Crystals of four elements: calculated formation energy and effective electron mass

The table lists the formation energy and effective electron mass of 12 crystals of four elements, calculated at the r2SCAN level with the unnamed plane-wave code. Values of the mean atomic mass follow from the formula of each crystal and are not calculation results. Calculations of this kind do not establish whether all of these crystals can be synthesised, and some of them exist only as hypothetical structures.

```
crystal      structure  formation energy (eV/atom)  mean atomic mass (u)  electron mass (mₑ)
Mg2CdHg2Te5     C222_1                       -0.61                120.02                0.10
CdPbSeS           Pmm2                       -0.58                107.66                0.45
Zn3Hg2SeS4         R3m                       -0.63                 80.45                0.11
Ba3Hf2PbO9      P4/mmm                       -3.07                 74.68                0.35
GaIn2AsP2           Cm                       -0.39                 72.71                0.07
AlCu2BSe4          I-4                       -0.46                 60.10                0.16
Ga4SiGeS2          I-4                       -0.37                 55.47                0.11
LaAl2BiO6        P-3m1                       -2.68                 49.78                0.49
Li4CuAg3S4       I-42m                       -0.79                 45.26                0.11
ZrGe2SnO6        Fm-3m                       -1.63                 45.12                0.32
KLuTi2O6          Amm2                       -3.24                 40.58                1.54
Al2GeO4F2         Pnma                       -3.04                 25.40                0.45
```

In general, the formation energy is lower where the effective electron mass is larger, although the relation is not strict. A counterexample is given by CdPbSeS and Li4CuAg3S4. With an effective electron mass of 0.45 mₑ, CdPbSeS exceeds Li4CuAg3S4 (0.11 mₑ) in this respect, but its formation energy, -0.58 eV/atom, is higher than the -0.79 eV/atom found for Li4CuAg3S4. Likewise, AlCu2BSe4 does not follow the trend when compared with Mg2CdHg2Te5: its effective electron mass is larger (0.16 mₑ against 0.10 mₑ), whereas its formation energy, at -0.46 eV/atom, is higher than the -0.61 eV/atom of Mg2CdHg2Te5. The highest formation energy in the table, -0.37 eV/atom, belongs to Ga4SiGeS2, and the lowest, -3.24 eV/atom, to KLuTi2O6. The mean formation energy is -2.73 eV/atom for the 5 crystals that contain oxygen and -0.55 eV/atom for all others.